### Table: ionisation energy, electron affinity and minimum direct gap for films that contain oxygen

We ran revPBE+D3(BJ) calculations in GPAW on 6 films that contain oxygen and collected their ionisation energy, electron affinity and minimum direct gap in the table below. Keep in mind that the geometries were taken from a PBEsol relaxation done beforehand.

```
crystal             crystal structure                    film  ionisation energy (eV)  electron affinity (eV)  minimum direct gap (eV)
Bi2SeO2(101)                   I4/mmm                   3.7 Å                    4.68                   3.036                     1.95
Mg5Zn5Se6O4(11-20)                  –  10 Å, O at the surface                    5.23                   3.354                     1.91
MgZnO2(010)                      Pmmn                   8.5 Å                    5.06                   2.733                     2.41
AlGaO3(10-11)                     R-3                  16.1 Å                    6.87                   4.026                     2.88
GaInCu2O4(10-10)                P-3m1                   5.4 Å                    4.91                   4.358                     0.99
SiGeO4(100)                   P-42_1m                   6.5 Å                    8.36                   5.201                     3.15
```

- There is a rough trend in the table: a larger minimum direct gap mostly comes with a higher ionisation energy.
- Take Bi2SeO2(101) (minimum direct gap 1.95 eV, ionisation energy 4.68 eV) and Mg5Zn5Se6O4(11-20) (minimum direct gap 1.91 eV, ionisation energy 5.23 eV). The first has the larger minimum direct gap, but its ionisation energy is lower, which goes against the trend.
- The minimum direct gap ranges from 0.99 eV for GaInCu2O4(10-10) up to 3.15 eV for SiGeO4(100).